**Table of formation energy, mean nearest-neighbour distance and density for crystals of space group Cm**

10 crystals of space group Cm. Columns: formation energy, mean nearest-neighbour distance and density. Values calculated with PBE, run in SIESTA 5.4.2. Mean atomic mass: taken from the formula, not computed. With PBE, volumes usually come out a little large and densities a little low compared with measurement.

| crystal | mean atomic mass (u) | formation energy (eV/atom) | mean nearest-neighbour distance (Å) | density (g/cm³) |
|---|---|---|---|---|
| TaVCN | 64.48 | −0.81 | 2.13 | 10.483 |
| CdRh2Ge2Pb | 111.78 | −0.15 | 2.70 | 9.844 |
| HfTa2PbSe8 | 114.95 | −0.65 | 2.50 | 6.429 |
| AlGa4InN6 | 42.06 | −0.64 | 1.97 | 5.639 |
| Ta3VSe10 | 98.82 | −0.31 | 2.42 | 5.598 |
| SiSn2C | 69.38 | 0.40 | 2.22 | 5.591 |
| AlIn6As5P2 | 82.32 | −0.29 | 2.59 | 4.856 |
| Al3Ga2InPN5 | 36.35 | −0.67 | 2.00 | 4.459 |
| Al4InSb2P3 | 55.92 | −0.34 | 2.47 | 3.613 |
| Si9C | 26.48 | 0.12 | 2.20 | 2.400 |

In most rows a higher mean atomic mass goes with a larger mean nearest-neighbour distance. AlGa4InN6 vs Si9C: the mean atomic mass of AlGa4InN6 is higher (42.06 u vs 26.48 u), its mean nearest-neighbour distance smaller (1.97 Å vs 2.20 Å). Contrary to the trend. The largest mean nearest-neighbour distance belongs to CdRh2Ge2Pb (2.70 Å) and the smallest to AlGa4InN6 (1.97 Å).